The values in the table below are the defect formation energy, maximum shift of a host atom and gap between filled and empty levels of 10 point defects in crystals that contain selenium, calculated with PBE using VASP.

```
crystal    crystal structure                                                                    defect  defect formation energy (eV)  max. shift of a host atom (Å)  gap between filled and empty levels (eV)
BaCd2SeC                P3m1  O interstitial, −1% biaxial strain in the (0001) plane, cell of 31 atoms                          −2.8                          0.564                                     0.000
CdHgSeS                  R3m                                       Cd-on-Hg antisite, cell of 28 atoms                          −1.0                          0.024                                     0.000
Li3PSe2S2               Fmm2                                        S-on-Se antisite, cell of 32 atoms                          −0.3                          0.136                                     2.301
Hg2SeS                  P3m1                                        Se-on-S antisite, cell of 36 atoms                          −0.2                          0.088                                     0.000
Se                    P3_121                                              Se vacancy, cell of 26 atoms                           1.1                          0.431                                     0.305
Sb2Se3                     –                         Sb vacancy (6-fold site), sheet, cell of 29 atoms                           2.0                          0.266                                     0.000
Pb3Te2Se               P-3m1                      Pb vacancy (next to 3 Se and 3 Te), cell of 23 atoms                           2.1                          0.213                                     0.000
MgZnSe2                 P3m1                                         Mg interstitial, cell of 37 atoms                           2.3                          0.230                                     0.000
Zn4CdSeS4                R3m                                Zn vacancy (site 1 of 4), cell of 29 atoms                           3.3                          0.225                                     0.000
Mg2SeS                 F-43m                                         Mg interstitial, cell of 33 atoms                           3.4                          0.200                                     0.000
```

The O interstitial in BaCd2SeC comes out with the largest maximum shift of a host atom in the table (0.564 Å), and the Cd-on-Hg antisite in CdHgSeS with the smallest maximum shift of a host atom (0.024 Å). Between the defect formation energy and the maximum shift of a host atom I can see no clear relation in this table. The 5 crystals that contain sulfur have a mean maximum shift of a host atom of 0.135 Å, while the others average 0.341 Å. The defects considered are neutral, and the energies are for exchanging atoms with the pure elements.